Listed below are 6 crystals of space group P2/m with their net spin moments per atom, as obtained from LDA calculations in GPAW with local orbitals. The crystal structures were relaxed beforehand with rev-vdW-DF2. The mean atomic mass derives from the composition alone and was not part of the calculations.

| crystal | mean atomic mass (u) | net moment per atom (μB) |
|---|---|---|
| MnTeS | 71.53 | 0.886 |
| Mn2TeSeS2 | 63.43 | 0.880 |
| MnSeS | 55.32 | 0.879 |
| MnZnBr4 | 73.32 | 0.833 |
| HfVTe2S2 | 91.46 | 0.187 |
| ReSnSe4 | 103.47 | 0.000 |

- A larger net spin moment per atom mostly goes with a lower mean atomic mass in this set.
- An exception is MnTeS: its net spin moment per atom is larger than that of MnSeS (0.886 μB against 0.879 μB), but its mean atomic mass is higher (71.53 u against 55.32 u).
- The net spin moment per atom is largest for MnTeS (0.886 μB) and smallest for ReSnSe4 (0.000 μB).